## Calculated change in volume per atom and distance to the site's neighbours of phosphorus-doped crystals

Values of change in volume per atom and distance to the site's neighbours were computed with PBE in CP2K for 11 phosphorus-doped crystals. They are listed below.

```
crystal   crystal structure                                                                defect  change in volume (%)  mean distance to neighbours (Å)
ZrGeTe               P4/nmm                                             P-doped, cell of 24 atoms                 -2.01                             3.18
Pb6Te5Se               C2/m                                             P-doped, cell of 24 atoms                 -2.86                             3.00
SbAs2Te3               P3m1                                             P-doped, cell of 36 atoms                 -0.64                             2.94
Sn3Te2Se              P-3m1  P-doped, −0.75% biaxial strain in the (0001) plane, cell of 24 atoms                 -0.72                             2.91
Si3Sn5                P-43m                                             P-doped, cell of 32 atoms                  0.59                             2.70
Ge7Pb                  P3m1                                             P-doped, cell of 32 atoms                 -0.13                             2.50
SiGe7                  P3m1                                             P-doped, cell of 32 atoms                  0.08                             2.48
Si4Ge7Sn               P3m1                                             P-doped, cell of 36 atoms                  0.61                             2.48
SiGe3                 P-4m2                                             P-doped, cell of 32 atoms                  0.62                             2.46
Si7C                  P-4m2                                             P-doped, cell of 32 atoms                  3.17                             2.40
Si5Ge3                 P3m1     P-doped, −3% biaxial strain in the (0001) plane, cell of 32 atoms                 -0.17                             2.37
```

With 3.17 %, P-doped Si7C has the largest change in volume per atom in the table, while P-doped Pb6Te5Se has the smallest, -2.86 %. There is a tendency for the distance to the site's neighbours to be smaller in crystals whose change in volume per atom is larger.

P-doped Si4Ge7Sn has a larger change in volume per atom than P-doped Si5Ge3 (0.61 % against -0.17 %), but its distance to the site's neighbours is larger (2.48 Å against 2.37 Å). The 4 crystals that contain tellurium have a mean change in volume per atom of -1.56 %. For the others, the mean is 0.68 %.